The table lists surface energy and work function for 13 films with (100) faces that contain tin. All values were calculated with PBEsol in Quantum ESPRESSO.

```
crystal        crystal structure   film  surface energy (J/m²)  work function (eV)
AgAuPdSn(100)             Pmn2_1  7.0 Å                    0.9                 4.8
InAu2Sn(100)              Pmn2_1  4.0 Å                    0.7                 4.3
MnCu2Sn(100)                Ama2  4.3 Å                    1.1                 4.4
CuAuSn(100)               I4/mmm  8.1 Å                    1.0                 4.5
Pt2SiSn(100)              Pmn2_1  7.2 Å                    1.4                 4.7
SnPb4Se5(100)             I4/mmm  6.4 Å                    0.6                 4.1
Sn4PbSe5(100)             I4/mmm  6.3 Å                    0.5                 4.3
Ag2PdSn(100)              Pmn2_1  4.7 Å                    0.9                 4.4
Ni2CuSn(100)                Ama2  4.2 Å                    1.4                 4.7
Cu3Sn(100)                  Pmmn  8.5 Å                    1.1                 4.7
WSnO4(100)                  Cmmm  3.4 Å                    1.7                 7.1
Sn(100)                   I4/mmm  6.0 Å                    0.5                 4.0
Ag3Sn(100)                  Pmmn  7.2 Å                    0.8                 4.5
```

WSnO4(100) has the largest work function in the table: 7.1 eV. Sn(100) has the smallest: 4.0 eV. Sorting by surface energy roughly sorts by work function too. The crystals with a higher surface energy mostly show a larger work function. The trend fails for MnCu2Sn(100) and AgAuPdSn(100). By surface energy, MnCu2Sn(100) is ahead: 1.1 J/m² against 0.9 J/m². By work function, the result is smaller for MnCu2Sn(100): 4.4 eV against 4.8 eV.